Each row is one of 10 point defects in crystals that contain arsenic. The columns give the maximum gap near the Fermi level, outward shift of the neighbours and maximum shift of a host atom. These were calculated in VASP with PBEsol.

<table>
<tr><th>crystal</th><th>crystal structure</th><th>defect</th><th>max. gap near the Fermi level (eV)</th><th>mean outward shift of neighbours (Å)</th><th>max. shift of a host atom (Å)</th></tr>
<tr><td>Al4AsP3</td><td>R3m</td><td>P vacancy (site 2 of 6), cell of 47 atoms</td><td>0.52</td><td>−0.23</td><td>0.4</td></tr>
<tr><td>Al6SbAsP4</td><td>Cm</td><td>P-on-Al antisite (site 2 of 6), cell of 36 atoms</td><td>0.48</td><td>0.03</td><td>0.2</td></tr>
<tr><td>AlInAsP</td><td>P3m1</td><td>Al-on-In antisite (site 3 of 3), cell of 36 atoms</td><td>0.93</td><td>−0.14</td><td>0.2</td></tr>
<tr><td>Al2Ga3As3P2</td><td>R3m</td><td>As-on-P antisite (next to 3 Al and 1 Ga), cell of 30 atoms</td><td>0.94</td><td>0.06</td><td>0.1</td></tr>
<tr><td>Al4GaInAs6</td><td>C222</td><td>As vacancy (next to 2 Al, 1 Ga and 1 In), cell of 23 atoms</td><td>0.26</td><td>−0.18</td><td>1.0</td></tr>
<tr><td>AlInAs2</td><td>Pmn2_1</td><td>Al-on-In antisite, cell of 32 atoms</td><td>0.68</td><td>−0.14</td><td>0.1</td></tr>
<tr><td>Al4SbAs3</td><td>Pmm2</td><td>As-on-Sb antisite, cell of 32 atoms</td><td>0.90</td><td>−0.14</td><td>0.1</td></tr>
<tr><td>B3AsP2</td><td>I-4m2</td><td>B vacancy (next to 2 As and 2 P), cell of 29 atoms</td><td>0.38</td><td>−0.07</td><td>0.2</td></tr>
<tr><td>Al3InAs3P</td><td>Pm</td><td>Al vacancy (site 2 of 3), cell of 31 atoms</td><td>0.35</td><td>−0.36</td><td>0.9</td></tr>
<tr><td>Al3As2P</td><td>I-4m2</td><td>As-on-Al antisite (next to 4 As), cell of 54 atoms</td><td>0.23</td><td>0.12</td><td>0.1</td></tr>
</table>

Crystals with a larger outward shift of the neighbours mostly have a smaller maximum shift of a host atom. The tendency does not hold for the P-on-Al antisite in Al6SbAsP4 and the Al-on-In antisite in AlInAs2. The outward shift of the neighbours of the P-on-Al antisite in Al6SbAsP4 is larger (0.03 Å, against −0.14 Å for the Al-on-In antisite in AlInAs2). Its maximum shift of a host atom is larger (0.2 Å, against 0.1 Å). The largest value of the outward shift of the neighbours is 0.12 Å, for the As-on-Al antisite in Al3As2P. The smallest is −0.36 Å, for the Al vacancy in Al3InAs3P.